Below you'll find the density of states near the Fermi level and work function of 9 films with (111) faces. Everything was calculated in VASP at the PBE level. All structures had already been relaxed with PBEsol before these calculations.

| crystal | crystal structure | film | DOS within 0.2 eV of the Fermi level (states/eV per atom) | work function (eV) |
|---|---|---|---|---|
| MnPt3(111) | Cu3Au type | 6.7 Å | 1.08 | 5.253 |
| FeNi3(111) | Cu3Au type | 6.0 Å | 0.94 | 5.042 |
| Cu(111) | fcc | 12.4 Å | 0.31 | 4.873 |
| AlFe3(111) | Cu3Au type | 10.4 Å | 0.95 | 4.801 |
| Mn3Ge(111) | Cu3Au type | 4.1 Å | 0.92 | 4.703 |
| Al3Co(111) | Cu3Au type | 8.7 Å | 0.55 | 4.274 |
| Ag2Mo9(111) | – | 10 Å, Ag at the surface | 0.91 | 4.117 |
| Al3Cu(111) | Cu3Au type | 11.2 Å | 0.38 | 3.942 |
| Nb2Mo9(111) | – | 10 Å, Nb at the surface | 1.01 | 3.562 |

There's no obvious trend connecting density of states near the Fermi level with work function in these data. The highest density of states near the Fermi level in the table belongs to MnPt3(111), at 1.08 states/eV per atom, and the lowest to Cu(111), at 0.31 states/eV per atom.